This section collects maximum shift of a host atom and defect formation energy for 9 selenium interstitials. The values are results of PET-MAD-S 1.6 calculations carried out with UPET.

| crystal | crystal structure | defect | max. shift of a host atom (Å) | defect formation energy (eV) |
|---|---|---|---|---|
| In2CuAgTe2Se2 | C2 | Se interstitial, cell of 33 atoms | 1.3 | 1.152 |
| Cu2HgSnSe4 | I-42m | Se interstitial, cell of 33 atoms | 1.3 | 1.692 |
| Cd3TeSeS | P3m1 | Se interstitial, cell of 25 atoms | 1.3 | 1.302 |
| Zn2TeSe | R3m | Se interstitial, +0.5% biaxial strain in the (0001) plane, cell of 29 atoms | 1.2 | 1.764 |
| AlGaCu2Se4 | I-4 | Se interstitial, cell of 41 atoms | 1.2 | 2.167 |
| Zn2Cd2SeS3 | Pm | Se interstitial, cell of 33 atoms | 1.1 | 1.608 |
| GeSnSeS | R3m | Se interstitial, cell of 29 atoms | 1.0 | 1.469 |
| CuSe2 | Pnnm | Se interstitial, cell of 25 atoms | 0.7 | 2.382 |
| YSe | rock salt | Se interstitial, cell of 33 atoms | 0.4 | 5.987 |

Among the entries, 3 contain tellurium. Their mean maximum shift of a host atom is 1.3 Å, compared with 0.9 Å for the rest. When the crystals are compared pairwise, the one with the higher defect formation energy mostly has the smaller maximum shift of a host atom. Not every pair follows the rule. For the Se interstitial in Zn2TeSe the defect formation energy is 1.764 eV and for the Se interstitial in GeSnSeS it is 1.469 eV, yet the maximum shift of a host atom of the Se interstitial in Zn2TeSe (1.2 Å) is larger than that of the Se interstitial in GeSnSeS (1.0 Å). The defect energies are for neutral defects, with atoms exchanged with the pure elements.